This brief covers 7 crystals of space group C222_1. Their net spin moment per atom and band gap on the k-point mesh were calculated with r2SCAN, run in VASP 6.6.1. Structures come from an earlier relaxation with PBE+U. A gap below 0.1 eV counts as zero. Mean atomic masses are given for reference and follow from the formulae.

| crystal | net moment per atom (μB) | mean atomic mass (u) | gap on the k-point mesh (eV) |
|---|---|---|---|
| Lu3VO7 | 0.00 | 62.5 | 1.55 |
| Rb3NaV2O7 | 0.00 | 37.9 | 3.79 |
| K2NiSn2O6 | 0.18 | 42.8 | 0.32 |
| K2CoSi2O6 | 0.27 | 26.3 | 2.20 |
| Rb2CoGe2O6 | 0.27 | 42.8 | 1.46 |
| K2MnSi2O6 | 0.45 | 25.9 | 2.66 |
| K2Mn2ZnO6 | 0.55 | 31.8 | 0.15 |

The mean net spin moment per atom is 0.36 μB over the 4 crystals that contain potassium and 0.09 μB over the remainder. Where the net spin moment per atom is larger, the mean atomic mass is mostly lower. For K2NiSn2O6 and Rb3NaV2O7 the order is different: K2NiSn2O6 has the larger net spin moment per atom (0.18 μB versus 0.00 μB), while its mean atomic mass (42.8 u) is higher than that of Rb3NaV2O7 (37.9 u).